### Band gap and effective hole mass of sheets that contain selenium

For 14 sheets that contain selenium, the table gives band gap and effective hole mass. The values come from PBEsol calculations run in SIESTA 5.4.2.

| crystal | band gap (eV) | hole mass (mₑ) |
|---|---|---|
| Zr8TeSe3S12 | 0.438 | 0.19 |
| Ga2TeSe | 1.376 | 0.19 |
| Al2TeSe | 1.590 | 0.22 |
| B2SeC | 0.629 | 0.26 |
| Al2GaIn3Se6 | 1.894 | 0.29 |
| B6Se2C3S | 0.981 | 0.34 |
| Sn3Se5S | 0.858 | 0.39 |
| W2SeS3 | 1.851 | 0.45 |
| Mo4TeSeS6 | 1.656 | 0.66 |
| PtTeSe | 0.907 | 0.91 |
| Pt4Te4Se3S | 0.859 | 1.09 |
| PdSe2 | 1.417 | 1.26 |
| Pt2Te2SeS | 0.808 | 1.32 |
| Al2SeS | 1.988 | 2.74 |

The band gap and the effective hole mass of these crystals vary independently, as far as the table shows.